Calculated distance to the site's neighbours and change in volume per atom of point defects in crystals that contain selenium

Below are 13 point defects in crystals that contain selenium. For each one the distance to the site's neighbours and change in volume per atom were calculated with MACE-MPA-0+D3(BJ), using MACE.

```
crystal      crystal structure                                                               defect  mean distance to neighbours (Å)  change in volume (%)
TiSn2SeS5                 P3m1                                           Cl-doped, cell of 36 atoms                           2.7223                 1.394
Hf3Se2S4                 P-3m1                                            P-doped, cell of 36 atoms                           2.5316                −0.625
Zn4TeSe3                 P-43m                                           In-doped, cell of 32 atoms                           2.6667                 1.215
WMoSe3S                   P3m1                                                               25% Bi                           2.8201                 3.002
MgSe                  wurtzite                                           Sb-doped, cell of 48 atoms                           2.8217                 0.320
CdSe                  wurtzite                                            C-doped, cell of 36 atoms                           2.2369                −2.659
W3MoSe8                   Pmm2                                           Br-doped, cell of 24 atoms                           2.5821                 0.914
Zn3Cd3TeSe5               P3m1                                            I-doped, cell of 36 atoms                           2.9042                 1.784
W2SeS3                   P-3m1                                           As-doped, cell of 36 atoms                           2.5679                −0.375
MgCdSe2                  I-42d                                           Bi-doped, cell of 32 atoms                           2.7797                 1.956
WMoSe2S2                 P-6m2                                           Fe-doped, cell of 24 atoms                           2.2994                −0.138
Bi2Se3                    R-3m                                                             4.76% As                           2.8032                −0.430
HfSe2                CdI2 type  P-doped, −0.5% biaxial strain in the (0001) plane, cell of 27 atoms                           2.5091                −0.959
```

Sort the crystals by change in volume per atom. The distance to the site's neighbours then mostly grows as well. So a larger change in volume per atom tends to mean a larger distance to the site's neighbours. Not every pair follows the trend. Take Br-doped W3MoSe8 and Bi2Se3 with 4.76% As, with a change in volume per atom of 0.914 % and −0.430 %. The distance to the site's neighbours values are 2.5821 Å and 2.8032 Å. So the distance to the site's neighbours of Br-doped W3MoSe8 is smaller, against the trend. Of all the crystals, WMoSe3S with 25% Bi has the largest change in volume per atom. It is 3.002 %. At the other end stands C-doped CdSe, with −2.659 %.